## The formation energy, mean nearest-neighbour distance and density of crystals of space group I4/mmm that contain tin

The table below gives the formation energy, mean nearest-neighbour distance and density of 11 crystals of space group I4/mmm that contain tin, calculated with PET-OMAD-S in UPET. The mean atomic mass is not a calculated result but follows from the formula.

```
crystal,formation energy (eV/atom),mean nearest-neighbour distance (Å),density (g/cm³),mean atomic mass (u)
In2AgSn2,0.003,3.115,8.009,115
K2Mg5Sn3,-0.240,3.068,3.249,56
Al3Sn,0.126,2.966,4.394,50
Au2Sn,-0.103,2.846,14.697,171
SnPb2SeS2,-0.514,2.924,7.233,113
Si2Sn,0.307,2.677,5.149,58
V2Sn,-0.085,2.631,7.938,74
Cd2SnS3,-0.511,2.690,5.819,73
Cd2SnTe3,-0.280,3.005,7.144,121
SnPb4S5,-0.531,2.908,7.265,111
Cd2SnSe3,-0.460,2.813,6.817,97
```

The density ranges from 3.249 g/cm³ for K2Mg5Sn3 to 14.697 g/cm³ for Au2Sn. Crystals with a higher density tend to have a higher mean atomic mass as well. V2Sn is an exception: its density is higher than that of Cd2SnTe3 (7.938 g/cm³ against 7.144 g/cm³), yet its mean atomic mass is lower (74 u against 121 u). Density equals the mean atomic mass divided by the volume per atom. For Cd2SnTe3 the volume per atom is 28.139 Å³ and for V2Sn it is 15.381 Å³, and this outweighs the heavier atoms of Cd2SnTe3, making it the less dense crystal. The density grows with every step down the group, as the series Cd2SnS3 5.819 g/cm³, Cd2SnSe3 6.817 g/cm³, Cd2SnTe3 7.144 g/cm³ shows.